## Table of net spin moment per atom, formation energy and volume per atom for crystals of space group P6_3mc that contain indium

In VASP 6.6.1, we ran PBE calculations on 11 crystals of space group P6_3mc that contain indium. The table holds the resulting net spin moment per atom, formation energy and volume per atom. Keep in mind that the mean atomic mass is given by the formula. It is not an output of the calculations.

```json
[
  {"crystal": "MnInCo4", "net moment per atom (μB)": 1.6, "formation energy (eV/atom)": 0.051, "mean atomic mass (u)": 68, "volume per atom (Å³)": 12.97},
  {"crystal": "MnInNi4", "net moment per atom (μB)": 0.9, "formation energy (eV/atom)": -0.059, "mean atomic mass (u)": 67, "volume per atom (Å³)": 12.92},
  {"crystal": "MnInCu4", "net moment per atom (μB)": 0.7, "formation energy (eV/atom)": 0.052, "mean atomic mass (u)": 71, "volume per atom (Å³)": 14.22},
  {"crystal": "VInCu4", "net moment per atom (μB)": 0.4, "formation energy (eV/atom)": 0.099, "mean atomic mass (u)": 70, "volume per atom (Å³)": 14.17},
  {"crystal": "Y8CrIn3", "net moment per atom (μB)": 0.2, "formation energy (eV/atom)": -0.252, "mean atomic mass (u)": 92, "volume per atom (Å³)": 28.00},
  {"crystal": "MnCr4In", "net moment per atom (μB)": 0.2, "formation energy (eV/atom)": 0.310, "mean atomic mass (u)": 63, "volume per atom (Å³)": 13.36},
  {"crystal": "Mn4CrIn", "net moment per atom (μB)": 0.1, "formation energy (eV/atom)": 0.203, "mean atomic mass (u)": 64, "volume per atom (Å³)": 12.78},
  {"crystal": "In3Cd8Co", "net moment per atom (μB)": 0.0, "formation energy (eV/atom)": 0.098, "mean atomic mass (u)": 109, "volume per atom (Å³)": 23.39},
  {"crystal": "Y8In3Ni", "net moment per atom (μB)": 0.0, "formation energy (eV/atom)": -0.398, "mean atomic mass (u)": 93, "volume per atom (Å³)": 27.57},
  {"crystal": "Y8In3Co", "net moment per atom (μB)": 0.0, "formation energy (eV/atom)": -0.381, "mean atomic mass (u)": 93, "volume per atom (Å³)": 27.49},
  {"crystal": "Lu8In3Co", "net moment per atom (μB)": 0.0, "formation energy (eV/atom)": -0.358, "mean atomic mass (u)": 150, "volume per atom (Å³)": 25.50}
]
```

The highest formation energy in the table belongs to MnCr4In and the lowest formation energy to Y8In3Ni. The volume per atom and the formation energy tend to move in opposite directions in this table, although not every pair of crystals follows the pattern. VInCu4 and MnInNi4 go against this tendency. The volume per atom is 14.17 Å³ for VInCu4 and 12.92 Å³ for MnInNi4, so it is larger for VInCu4, but the formation energy of VInCu4 is higher: 0.099 eV/atom compared with -0.059 eV/atom. If you split the table into the 3 crystals that contain yttrium and the rest, the mean formation energy is -0.344 eV/atom for the first group and 0.050 eV/atom for the second.